Using the unnamed code with r2SCAN+SOC, I obtained Fermi velocity, Drude plasma energy, product of resistivity and mean free path and density of states near the Fermi level for 9 crystals of two elements. These are listed in the table. I took the crystal structures from a previous relaxation with PBEsol.

```
crystal  structure  mean Fermi velocity (×10⁵ m/s)  Drude plasma energy (eV)  resistivity × mean free path (×10⁻¹⁶ Ω m²)  DOS within 0.2 eV of the Fermi level (states/eV per atom)
YGa2        P6/mmm                             6.9                       4.9                                       15.16                                                      0.364
LuBr2     fluorite                             3.0                       3.6                                       14.78                                                      0.960
LuH2      fluorite                             7.7                       5.3                                       13.73                                                      0.179
YB2         P6/mmm                             6.5                       5.3                                       12.05                                                      0.284
PtMo          Pmma                             3.9                       5.0                                       10.06                                                      0.653
TiPt          Pmma                             3.7                       4.7                                        9.63                                                      0.816
YSi2        P6/mmm                             7.2                       7.1                                        7.76                                                      0.567
YC2         P6/mmm                             6.3                       7.8                                        6.31                                                      0.424
LuN2      fluorite                             3.5                       6.8                                        5.10                                                      1.215
```

The highest Fermi velocity in the table belongs to LuH2 (7.7 ×10⁵ m/s), the lowest to LuBr2 (3.0 ×10⁵ m/s). Sorting by Fermi velocity shows a tendency: the crystals with a higher Fermi velocity mostly have a lower density of states near the Fermi level. An exception is YSi2: its Fermi velocity (7.2 ×10⁵ m/s) is higher than that of YB2 (6.5 ×10⁵ m/s), yet its density of states near the Fermi level (0.567 states/eV per atom) is higher than that of YB2 (0.284 states/eV per atom). For the 4 crystals that contain yttrium, the Fermi velocity averages 6.7 ×10⁵ m/s. For all other crystals in the table it averages 4.4 ×10⁵ m/s.